Calculations with AM05 in VASP 6.6.1 supply the density, volume per atom and density of states near the Fermi level of 12 crystals that contain platinum, and the table collects the results. Unlike the other columns, the mean atomic mass is not computed from the calculations. It is fixed by the formula alone.

```
crystal     structure  density (g/cm³)  volume per atom (Å³)  mean atomic mass (u)  DOS within 0.2 eV of the Fermi level (states/eV per atom)
PtSn        NiAs type           13.058                19.952                156.90                                                       0.36
MnAgPtGe        F-43m           11.756                15.203                107.63                                                       0.36
Pt4SiGe         P-6m2           16.467                14.808                146.84                                                       0.47
PtSi             Pnma           12.543                14.772                111.58                                                       0.22
VPt4Ge          P-6m2           16.998                14.717                150.65                                                       0.96
PtIrSi2        Pmc2_1           12.795                14.389                110.87                                                       0.15
PtRu        CsCl type           17.121                14.362                148.07                                                       1.40
MnFe2PdPt2     P4/mmm           13.535                13.561                110.53                                                       0.74
CoPt        CsCl type           16.247                12.981                127.01                                                       1.75
Fe2Co3Pt3       P-4m2           14.507                12.501                109.22                                                       0.88
MnFeNiPt         Pmmm           12.581                12.029                 91.14                                                       1.27
Fe3CoNiPt        P4mm           11.330                11.731                 80.04                                                       0.99
```

Of all the crystals in the table, CoPt has the highest density of states near the Fermi level, at 1.75 states/eV per atom, whereas PtIrSi2 has the lowest density of states near the Fermi level, at 0.15 states/eV per atom. On the whole, the density of states near the Fermi level and the volume per atom move in opposite directions: where the density of states near the Fermi level is higher, the volume per atom is mostly smaller, with some exceptions. Compare Pt4SiGe with PtIrSi2: Pt4SiGe has the higher density of states near the Fermi level, 0.47 states/eV per atom against 0.15 states/eV per atom, while its volume per atom of 14.808 Å³ is larger than the 14.389 Å³ of PtIrSi2. Another case runs against the tendency too. The density of states near the Fermi level of PtRu is higher than that of Fe2Co3Pt3, 1.40 states/eV per atom as against 0.88 states/eV per atom, but PtRu shows a larger volume per atom, 14.362 Å³ as opposed to 12.501 Å³. Grouping the table in two, the 3 crystals that contain silicon reach a mean density of states near the Fermi level of 0.28 states/eV per atom, and the other crystals one of 0.97 states/eV per atom.